### Table of minimum direct gap and electron affinity for single layers

The following entries cover 13 single layers. Their minimum direct gap and electron affinity are calculated values, obtained with PBE+D3(BJ) in ABINIT 10.8.3.

\begin{tabular}{lrr}
\hline
crystal & minimum direct gap (eV) & electron affinity (eV) \\
\hline
Bi2S3 & 1.50 & 5.3 \\
SnSe2 & 1.09 & 5.2 \\
InSe & 1.66 & 4.4 \\
CdI2 & 2.66 & 3.8 \\
GaSe & 2.14 & 3.8 \\
MgAl2S4 & 2.27 & 3.2 \\
CdI2O6 & 3.39 & 3.0 \\
SnO & 2.84 & 2.8 \\
MgI2 & 4.08 & 2.7 \\
MgBr2 & 4.85 & 2.5 \\
MgCl2 & 6.08 & 2.2 \\
Na2SnH6O6 & 3.89 & 2.1 \\
LiHO & 3.95 & 1.2 \\
\hline
\end{tabular}

As a rule, though not without exceptions, the crystals whose minimum direct gap is larger have the smaller electron affinity. One exception is MgI2: its minimum direct gap of 4.08 eV is larger than the 3.89 eV of Na2SnH6O6, but its electron affinity, 2.7 eV, is larger than that of Na2SnH6O6, 2.1 eV. Of the crystals listed, MgCl2 has the largest minimum direct gap, at 6.08 eV, and SnSe2 the smallest, at 1.09 eV.